Films that contain carbon: mean nearest-neighbour distance and surface energy

Using VASP with PBE, we calculated the mean nearest-neighbour distance and surface energy for 7 films that contain carbon. The table shows what came out.

| crystal | crystal structure | film | mean nearest-neighbour distance (Å) | surface energy (J/m²) |
|---|---|---|---|---|
| ZrTa2C3(001) | Immm | 14.5 Å | 2.23 | 3.6 |
| HfTiC2(11-20) | R-3m | 8.0 Å | 2.15 | 3.5 |
| HfC(110) | zinc blende | 10.7 Å | 2.13 | 2.0 |
| TaAlSiC(11-20) | R3m | 7.6 Å | 2.14 | 1.8 |
| LiC(100) | Immm | 9.1 Å | 1.72 | 0.5 |
| SrCO3(110) | Pnma | 5.6 Å | 1.52 | 0.5 |
| K2Ge2CS(11-20) | P3m1 | 7.0 Å | 2.43 | -0.3 |

For these crystals, the mean nearest-neighbour distance and the surface energy seem to vary independently of each other. The mean nearest-neighbour distance is almost identical for HfTiC2(11-20) and TaAlSiC(11-20), 2.15 Å against 2.14 Å, yet their surface energies differ clearly, 3.5 J/m² against 1.8 J/m². ZrTa2C3(001) has the highest surface energy here, 3.6 J/m², while K2Ge2CS(11-20) has the lowest surface energy, -0.3 J/m².